The table lists shear modulus and bulk modulus for 20 crystals of space group Cm, calculated at the SevenNet-0 level with SevenNet 0.13.0.

```
crystal          shear modulus (GPa)  bulk modulus (GPa)
Ag2HgSiTe2SeO                    7.3                  26
MnCdSeS                         11.8                  48
Zn5Te3Se2                       16.8                  47
Sc2Ge2Te5                       18.3                  35
MgSn4Se2S3                      18.5                  45
Mg3HgS4                         18.9                  52
In2Cd3SnO8                      25.0                 102
In4Ni5Cu2Ag2Pd3                 25.1                 123
Al2In3As2P3                     27.1                  61
Ni7PtSiGe7                      29.0                 138
AlGa4P4N                        29.4                  72
Ga4AsP3                         29.7                  71
Sc2TaNbAgAu                     30.2                 111
Zn2Ga2CdGeO8                    36.0                 148
Mg4CdO5                         40.2                 108
YAlInN3                         48.7                 131
Al3InO6                         67.3                 154
YScIn2N4                        75.6                 156
Si5C7                           98.6                 175
Sc2AlGaN4                      119.9                 214
```

A higher shear modulus generally goes with a higher bulk modulus across these crystals. The tendency does not hold for Ga4AsP3 and In4Ni5Cu2Ag2Pd3. With a higher shear modulus (29.7 GPa against 25.1 GPa), Ga4AsP3 still has a lower bulk modulus (71 GPa against 123 GPa). Another counterexample comes from Mg4CdO5, whose shear modulus (40.2 GPa) is higher than that of Ni7PtSiGe7 (29.0 GPa). Its bulk modulus, however, is lower, at 108 GPa versus 138 GPa for Ni7PtSiGe7. The 4 crystals that contain nitrogen have a mean shear modulus of 68.4 GPa, the others one of 31.2 GPa. Sc2AlGaN4 has the highest shear modulus in the table (119.9 GPa), and Ag2HgSiTe2SeO has the lowest shear modulus (7.3 GPa).